**Table of maximum shift of a host atom, density of states near the Fermi level and defect formation energy for point defects in crystals that contain oxygen**

All values in the table below are results of calculations with r2SCAN in the unnamed plane-wave code. They give the maximum shift of a host atom, density of states near the Fermi level and defect formation energy of 11 point defects in crystals that contain oxygen.

```
crystal,crystal structure,defect,max. shift of a host atom (Å),DOS within 0.4 eV of the Fermi level (states/eV per atom),defect formation energy (eV)
Ca3ZnCu2O6,P2/m,"Zn-on-Cu antisite, cell of 24 atoms",0.04,0.1,-0.79
MoO3,ReO3 type,"Cu interstitial, cell of 33 atoms",0.04,0.2,-0.03
Cu6SnO8,Fm-3m,"Sn-on-Cu antisite, cell of 30 atoms",0.11,0.4,-0.48
Sc6In2O,Fm-3m,"Sc vacancy, cell of 35 atoms",0.12,1.0,1.13
LaCu7O12,Im-3,"La-on-Cu antisite (6-fold site), cell of 40 atoms",0.28,0.3,-4.26
TiIr2WO8,Immm,"H interstitial, cell of 25 atoms",0.30,0.2,0.09
IrWO5,Amm2,"W vacancy, cell of 27 atoms",0.55,0.5,9.80
IrO2,P4_2/mnm,"O interstitial, cell of 25 atoms",0.68,0.4,3.68
Ba2NaTa3O9,P-3m1,"Ba interstitial, cell of 31 atoms",0.75,0.2,10.57
BaIr2O6,P-31m,"O interstitial, cell of 28 atoms",0.88,0.6,0.92
Ag2P2O7,C2/m,"O vacancy (site 3 of 3), cell of 32 atoms",1.26,0.3,2.43
```

A higher defect formation energy goes, as a rule, with a larger maximum shift of a host atom. Of the Cu interstitial in MoO3 and the La-on-Cu antisite in LaCu7O12, it is the Cu interstitial in MoO3 that has the higher defect formation energy (-0.03 eV, against -4.26 eV for the La-on-Cu antisite in LaCu7O12). Its maximum shift of a host atom, however, is smaller: 0.04 Å against 0.28 Å. Another case of this kind concerns the W vacancy in IrWO5 and the O interstitial in BaIr2O6. Although the defect formation energy of the W vacancy in IrWO5 (9.80 eV) is higher than that of the O interstitial in BaIr2O6 (0.92 eV), the maximum shift of a host atom of the W vacancy in IrWO5, 0.55 Å, is smaller than the 0.88 Å found for the O interstitial in BaIr2O6. The mean defect formation energy is -1.84 eV over the 3 crystals that contain copper and 3.57 eV over the remaining ones. The defect formation energy ranges from -4.26 eV for the La-on-Cu antisite in LaCu7O12 to 10.57 eV for the Ba interstitial in Ba2NaTa3O9.

Only neutral defects are treated, and the pure elements serve as the source and sink of the exchanged atoms.